# Lattice parameter c and minimum direct gap of crystals of space group I4_1md that contain selenium

Using PBEsol in VASP, lattice parameter c and minimum direct gap were calculated for 8 crystals of space group I4_1md that contain selenium, and the table gives the results. Only the formula is needed for the mean atomic mass, so this column is not a calculated result.

| crystal | c (Å) | mean atomic mass (u) | minimum direct gap (eV) |
|---|---|---|---|
| LaAgSeO | 13.9574 | 85 | 1.148 |
| In2Se3 | 11.9038 | 93 | 1.295 |
| Al2Se3 | 10.9808 | 58 | 2.387 |
| YAgSeO | 10.6040 | 73 | 2.288 |
| NaBiSeS | 11.8206 | 86 | 0.776 |
| Ga2Se3 | 11.0292 | 75 | 1.723 |
| LuAgSeO | 10.4925 | 94 | 2.006 |
| ScAgSeO | 10.2803 | 62 | 1.820 |

With 13.9574 Å, LaAgSeO has the largest lattice parameter c in the table, while ScAgSeO has the smallest, 10.2803 Å. As a rule, a larger minimum direct gap goes with a smaller lattice parameter c in this table. Compare Al2Se3 with ScAgSeO: Al2Se3 has the larger minimum direct gap, 2.387 eV against 1.820 eV, and still its lattice parameter c (10.9808 Å) is larger than that of ScAgSeO (10.2803 Å). Step by step down the group, the lattice parameter c goes up: Al2Se3 10.9808 Å, Ga2Se3 11.0292 Å, In2Se3 11.9038 Å.